Crystals of space group R3m that contain selenium: density of states near the Fermi level, volume per atom and Fermi velocity

The density of states near the Fermi level, volume per atom and Fermi velocity given here for 8 crystals of space group R3m that contain selenium are computed values. They come from PBE+D3(BJ) calculations carried out with GPAW. The mean atomic mass is not a calculated result. It follows directly from the chemical formula.

| crystal | DOS within 0.2 eV of the Fermi level (states/eV per atom) | volume per atom (Å³) | mean Fermi velocity (×10⁵ m/s) | mean atomic mass (u) |
|---|---|---|---|---|
| TaTeSe | 0.81 | 23.3 | 2.7 | 129 |
| TaSe2 | 0.78 | 21.1 | 2.8 | 113 |
| VTeSe | 0.43 | 21.5 | 2.3 | 86 |
| TaSeS | 0.74 | 19.9 | 2.8 | 97 |
| HgSiSeC | 0.35 | 20.0 | 3.5 | 80 |
| NiPtSe2 | 0.56 | 17.7 | 5.8 | 103 |
| NbSe2 | 0.86 | 20.9 | 2.6 | 84 |
| ZrSeS | 0.15 | 22.8 | 1.8 | 67 |

The volume per atom of TaTeSe is the largest in this set, at 23.3 Å³. At the other end, NiPtSe2 has a volume per atom of 17.7 Å³. Crystals with a higher Fermi velocity tend to have a smaller volume per atom. The trend is not strict. TaTeSe and VTeSe run against this trend. TaTeSe has the higher Fermi velocity (2.7 ×10⁵ m/s against 2.3 ×10⁵ m/s). Yet its volume per atom is larger, at 23.3 Å³ against 21.5 Å³.